**Comparison of films with (111) faces by mean nearest-neighbour distance and minimum direct gap**

We calculated the mean nearest-neighbour distance and minimum direct gap for 15 films with (111) faces using PBE in GPAW, and the results are gathered in the table.

\begin{tabular}{lrrrr}
\hline
crystal & crystal structure & film & mean nearest-neighbour distance (Å) & minimum direct gap (eV) \\
\hline
K2Te(111) & antifluorite & 14.3 Å & 3.5406 & 2.13 \\
Cs2SnI6(111) & Fm-3m & 13.9 Å & 3.1777 & 0.49 \\
BaCl2(111) & fluorite & 8.5 Å & 3.1720 & 5.44 \\
Li4In2Te3(111) & – & 11 Å, In at the surface & 2.9156 & 1.90 \\
Rb2SnBr6(111) & Fm-3m & 12.7 Å & 2.8900 & 1.53 \\
Na2Li4Te3(111) & – & 11 Å, Na at the surface & 2.8494 & 1.65 \\
Cs2TeCl6(111) & Fm-3m & 12.5 Å & 2.8238 & 2.91 \\
Li4Cu2Te3(111) & – & 11 Å, Cu at the surface & 2.7414 & 0.92 \\
Mg2Ge(111) & antifluorite & 11.1 Å & 2.7399 & 0.73 \\
BaF2(111) & fluorite & 7.2 Å & 2.6507 & 6.08 \\
K2PdCl6(111) & Fm-3m & 11.5 Å & 2.5769 & 1.33 \\
SrF2(111) & – & 10 Å, F at the surface & 2.5218 & 6.38 \\
Li2S(111) & antifluorite & 16.5 Å & 2.4622 & 3.58 \\
CdF2(111) & fluorite & 15.9 Å & 2.3703 & 3.30 \\
Cu2O(111) & Pn-3m & 7.4 Å & 1.8686 & 0.54 \\
\hline
\end{tabular}

The minimum direct gap spans a range from 0.49 eV for Cs2SnI6(111) up to 6.38 eV for SrF2(111), which mark the smallest and largest values in the set. The minimum direct gap does not appear to depend in any clear way on the mean nearest-neighbour distance for these crystals. The 3 crystals that contain fluorine have a mean minimum direct gap of 5.25 eV. The others average 1.93 eV. The mean nearest-neighbour distance barely separates Cs2SnI6(111) from BaCl2(111), 3.1777 Å against 3.1720 Å, while the minimum direct gap does: 0.49 eV for Cs2SnI6(111) and 5.44 eV for BaCl2(111).